On the lattice parameter a, product of resistivity and mean free path and density of states near the Fermi level of crystals of space group R3m

For 17 crystals of space group R3m, the table gives the lattice parameter a, product of resistivity and mean free path and density of states near the Fermi level as calculated with r2SCAN in the unnamed plane-wave code.

| crystal | a (Å) | resistivity × mean free path (×10⁻¹⁶ Ω m²) | DOS within 0.2 eV of the Fermi level (states/eV per atom) |
|---|---|---|---|
| HfNbC | 3.213 | 10.73 | 0.6 |
| NbVCS | 3.227 | 11.49 | 0.6 |
| TaNbVC2 | 3.090 | 12.47 | 0.4 |
| HfVWC2 | 3.099 | 15.74 | 0.3 |
| TiWMoC2 | 3.021 | 10.35 | 0.7 |
| WMoSi | 2.804 | 5.78 | 1.0 |
| Hf2InC | 3.306 | 23.15 | 0.2 |
| RuWN | 2.875 | 12.54 | 0.5 |
| NbSiC2 | 3.202 | 14.55 | 0.4 |
| NbAlC | 3.103 | 20.86 | 0.2 |
| VWC2 | 3.237 | 9.02 | 0.6 |
| TiNbC | 3.114 | 10.28 | 0.7 |
| V2GaC | 2.899 | 12.25 | 0.5 |
| MoGeC2 | 3.187 | 21.61 | 0.4 |
| TiVC | 3.000 | 9.14 | 0.8 |
| V2GeC | 2.968 | 12.69 | 0.6 |
| Hf2PC | 3.699 | 17.30 | 0.5 |

No crystal here exceeds Hf2InC in product of resistivity and mean free path, and none falls below WMoSi. In most cases, where the product of resistivity and mean free path is larger, the density of states near the Fermi level is lower. Compare TiWMoC2 and VWC2: the first has the larger product of resistivity and mean free path, 10.35 ×10⁻¹⁶ Ω m² against 9.02 ×10⁻¹⁶ Ω m², but its density of states near the Fermi level is higher, 0.7 states/eV per atom against 0.6 states/eV per atom. A mean product of resistivity and mean free path of 9.92 ×10⁻¹⁶ Ω m² is found for the 3 crystals that contain titanium, compared with 14.30 ×10⁻¹⁶ Ω m² for the rest.